**Crystals of two elements: elastic constant C11 and bulk modulus**

The table lists the elastic constant C11 and bulk modulus of 8 crystals of two elements. All values were calculated with r2SCAN in VASP.

<table>
<tr><th>crystal</th><th>structure</th><th>C11 (GPa)</th><th>bulk modulus (GPa)</th></tr>
<tr><td>Rh7W</td><td>Fm-3m</td><td>464</td><td>295.9</td></tr>
<tr><td>VRh3</td><td>Cu3Au type</td><td>440</td><td>279.6</td></tr>
<tr><td>MnSi</td><td>CsCl type</td><td>393</td><td>257.4</td></tr>
<tr><td>CoSn</td><td>P6/mmm</td><td>253</td><td>144.7</td></tr>
<tr><td>Si3C</td><td>P3m1</td><td>184</td><td>119.9</td></tr>
<tr><td>Li3Pb</td><td>Fm-3m</td><td>36</td><td>26.9</td></tr>
<tr><td>K2Se</td><td>antifluorite</td><td>31</td><td>17.7</td></tr>
<tr><td>Cs3Sr</td><td>Cu3Au type</td><td>3</td><td>2.9</td></tr>
</table>

There are no exceptions. The crystals stand in the same order by bulk modulus as by elastic constant C11.